### Net spin moment per atom, formation energy and volume per atom of crystals that contain tantalum

All values in this table were calculated with PBE, using the unnamed code. It covers the net spin moment per atom, formation energy and volume per atom of 17 crystals that contain tantalum.

```
crystal             net moment per atom (μB)  formation energy (eV/atom)  volume per atom (Å³)
TiTaO4 (P2_1/c)                        0.159                      -2.846                 11.49
TaVSe5 (I4mm)                          0.117                      -0.240                 37.74
Ta4Co7Ge6 (Im-3m)                      0.273                      -0.278                 13.58
TaCo2O4 (Imma)                         0.715                      -1.513                 11.46
Ba2TaRuO6 (P4/mmm)                     0.104                      -2.427                 13.63
Ti2TaCo8Ni (Pmm2)                      0.509                      -0.271                 11.85
Ta3MoO8 (Cm)                           0.175                      -2.363                 13.37
TaVC2 (P3m1)                           0.059                      -0.051                 12.56
TaAl2Co3 (Pmma)                        0.314                      -0.442                 12.79
Ta2MnFe (P4/mmm)                       0.193                      -0.215                 14.35
ScTaFeCo (P4mm)                        0.266                      -0.253                 14.91
TaMnB4 (Pmmm)                          0.000                      -0.443                  8.59
HfTa3Cr2N6 (Pmm2)                      0.442                      -0.864                 10.46
Ta2MnCrW2 (C2/m)                       0.203                      -0.026                 15.57
Ta3AlCo8 (R3m)                         0.279                      -0.237                 12.46
Ti2TaMoCN3 (P3m1)                      0.160                      -0.800                 10.44
TaCr5N6 (Cm)                           0.122                      -0.554                  8.64
```

The upper end of the net spin moment per atom range was 0.715 μB, for TaCo2O4. The lower end was 0.000 μB, for TaMnB4. The data showed no consistent trend between the net spin moment per atom and the formation energy. TiTaO4 and Ti2TaMoCN3 had nearly the same net spin moment per atom (0.159 μB and 0.160 μB) but clearly different formation energy: -2.846 eV/atom against -0.800 eV/atom. Densities obtained with PBE were expected to be slightly low, since the method usually gives slightly larger volumes than measured.